This memo covers 7 crystals that contain nickel. Their density of states near the Fermi level and shear modulus were calculated with VASP using optB88-vdW, and the results are tabulated below.

```
crystal	structure	DOS within 0.2 eV of the Fermi level (states/eV per atom)	shear modulus (GPa)
AlNi	R-3m	0.39	57
AlNi	P4/mmm	0.41	68
AlNi	CsCl type	0.41	68
TiNi3	Cu3Au type	0.62	90
Al2CoNi	Heusler	0.65	59
TaNiSi	half-Heusler	0.75	68
NbNiSi	half-Heusler	0.97	67
```

The shear modulus ranges from 57 GPa for AlNi (R-3m) to 90 GPa for TiNi3. Comparing density of states near the Fermi level with shear modulus across the table shows no obvious pattern. For the 4 entries that contain aluminium, the mean shear modulus is 63 GPa. The remaining entries have a mean of 75 GPa.